Point defects in crystals that contain titanium, calculated maximum atomic spin moment and gap between filled and empty levels

Calculated values of maximum atomic spin moment and gap between filled and empty levels for 9 point defects in crystals that contain titanium follow. Method: r2SCAN. Program: Quantum ESPRESSO. The structures used here are those relaxed with PBEsol.

```
crystal,crystal structure,defect,max. spin moment of an atom (μB),gap between filled and empty levels (eV)
BaSrTi2O6,R3m,16.7% N,0.66,0.000
TiSiN2O,Cc,16.7% Cl,0.38,0.324
RbKTiCl6,F-43m,"V-doped, cell of 36 atoms",1.06,0.000
TiSi2O6,C222,16.7% N,0.55,1.254
Ti3SiO8,P-4m2,"N-doped, cell of 24 atoms",0.60,1.050
Sr2TiO4,I4/mmm,"Fe-doped, cell of 35 atoms",1.79,0.770
Mg4TiSiO8,P3m1,12.5% F,0.65,0.000
TiPN3,Amm2,"P vacancy, cell of 29 atoms",0.25,0.424
TiO2,I4_1/amd,"25% V, +0.75% biaxial strain in the (001) plane",0.76,0.661
```

The gap between filled and empty levels and the maximum atomic spin moment show no clear relation in this table.